Table of c-axis phonon-limited resistivity at 300 K and basal-plane product of resistivity and mean free path for crystals of space group R-3m

Ran 18 crystals of space group R-3m in the unnamed plane-wave code with r2SCAN. The table lists the resulting c-axis phonon-limited resistivity at 300 K and basal-plane product of resistivity and mean free path.

```
crystal   c-axis phonon-limited resistivity at 300 K (μΩ cm)  basal-plane product of resistivity and mean free path (×10⁻¹⁶ Ω m²)
AlCu                                                    6.10                                                                 7.10
AlAg                                                    7.92                                                                 8.05
NiIr                                                    9.31                                                                 4.54
YZrN2                                                  13.00                                                                12.29
V3Mo2                                                  13.11                                                                 7.83
ScZrN2                                                 14.06                                                                10.33
HfTaC2                                                 15.65                                                                10.43
Ta2Al3Pt                                               15.70                                                                16.70
ZrNbC2                                                 20.70                                                                11.31
ZrHfN2                                                 21.73                                                                 7.33
Al2SbP                                                 22.33                                                                10.92
Ti2AlN                                                 23.10                                                                14.98
LaZrN2                                                 23.13                                                                13.58
TaNbC2                                                 26.23                                                                 7.67
LaHfN2                                                 31.58                                                                12.32
Zn2InN                                                 80.30                                                                16.36
Sc2TeSe                                               187.38                                                                16.95
PdIrO2                                                633.64                                                                17.75
```

Largest value of basal-plane product of resistivity and mean free path is for PdIrO2 (17.75 ×10⁻¹⁶ Ω m²). Smallest is for NiIr (4.54 ×10⁻¹⁶ Ω m²). Basal-plane product of resistivity and mean free path and c-axis phonon-limited resistivity at 300 K tend to rise together here. There are exceptions. One case that does not fit: YZrN2 against TaNbC2. The basal-plane product of resistivity and mean free path of YZrN2 is larger (12.29 ×10⁻¹⁶ Ω m² against 7.67 ×10⁻¹⁶ Ω m²). Its c-axis phonon-limited resistivity at 300 K is lower (13.00 μΩ cm against 26.23 μΩ cm). Series with one element swapped down its group: ScZrN2 10.33 ×10⁻¹⁶ Ω m², YZrN2 12.29 ×10⁻¹⁶ Ω m², LaZrN2 13.58 ×10⁻¹⁶ Ω m². Each step raises basal-plane product of resistivity and mean free path.